## Comparing energy above the bulk, band gap and mean nearest-neighbour distance across sheets that contain chlorine

The table below lists the energy above the bulk, band gap and mean nearest-neighbour distance of 8 sheets that contain chlorine, all calculated with PBE+D3(BJ) in GPAW.

```json
[
  {"crystal": "YCl", "form": "3 layers", "energy above the bulk (J/m²)": 0.236, "band gap (eV)": 0.0, "mean nearest-neighbour distance (Å)": 2.76},
  {"crystal": "NiBrCl", "form": "single layer", "energy above the bulk (J/m²)": 0.248, "band gap (eV)": 0.9, "mean nearest-neighbour distance (Å)": 2.45},
  {"crystal": "LuVAs2Cl2", "form": "single layer", "energy above the bulk (J/m²)": 0.335, "band gap (eV)": 0.5, "mean nearest-neighbour distance (Å)": 2.45},
  {"crystal": "BiTeCl", "form": "3 layers", "energy above the bulk (J/m²)": 0.388, "band gap (eV)": 0.3, "mean nearest-neighbour distance (Å)": 2.97},
  {"crystal": "Fe2AsCl", "form": "single layer", "energy above the bulk (J/m²)": 0.390, "band gap (eV)": 0.0, "mean nearest-neighbour distance (Å)": 2.44},
  {"crystal": "ZrPCl", "form": "2 layers", "energy above the bulk (J/m²)": 0.393, "band gap (eV)": 1.4, "mean nearest-neighbour distance (Å)": 2.58},
  {"crystal": "Hf2PS2Cl", "form": "2 layers", "energy above the bulk (J/m²)": 0.408, "band gap (eV)": 0.2, "mean nearest-neighbour distance (Å)": 2.53},
  {"crystal": "TaAsCl", "form": "single layer", "energy above the bulk (J/m²)": 0.537, "band gap (eV)": 0.0, "mean nearest-neighbour distance (Å)": 2.59}
]
```

In this table we could not see any clear relation between the energy above the bulk and the band gap. BiTeCl (0.388 J/m²) and ZrPCl (0.393 J/m²) hardly differ in energy above the bulk. Their band gaps, however, are 0.3 eV and 1.4 eV.